## A table of computed minimum optical phonon frequency, density of states near the Fermi level and lattice parameter a for crystals of the CdI2 type

The table lists 11 crystals of the CdI2 type with their minimum optical phonon frequency, density of states near the Fermi level and lattice parameter a. We calculated these values with r2SCAN+D3(BJ), using VASP 6.6.1.

```
crystal  min. optical phonon at Γ (cm⁻¹)  DOS within 0.2 eV of the Fermi level (states/eV per atom)   a (Å)
SnTe2                                105                                                        0.5  4.2788
PtTe2                                106                                                        0.4  4.0410
TiSe2                                146                                                        0.2  3.5348
NiSe2                                132                                                        0.4  3.5440
SiTe2                                 83                                                        0.4  3.7793
HfTe2                                 93                                                        0.2  3.9681
PtSe2                                176                                                        0.2  3.7317
ZrTe2                                104                                                        0.2  3.9845
TiTe2                                103                                                        0.4  3.7795
NiS2                                 249                                                        0.4  3.3459
TaO2                                 317                                                        0.7  3.0365
```

TaO2 has the highest minimum optical phonon frequency in the table, at 317 cm⁻¹. SiTe2 has the lowest, at 83 cm⁻¹. Crystals with a higher minimum optical phonon frequency tend to have a smaller lattice parameter a. The trend is not strict. SnTe2 and SiTe2 run against this trend. SnTe2 has the higher minimum optical phonon frequency (105 cm⁻¹ against 83 cm⁻¹). Yet its lattice parameter a is larger (4.2788 Å against 3.7793 Å). The trend likewise fails for PtTe2 and TiTe2. With 106 cm⁻¹ against 103 cm⁻¹, PtTe2 has the higher minimum optical phonon frequency. The lattice parameter a of PtTe2 (4.0410 Å) is still larger than that of TiTe2 (3.7795 Å).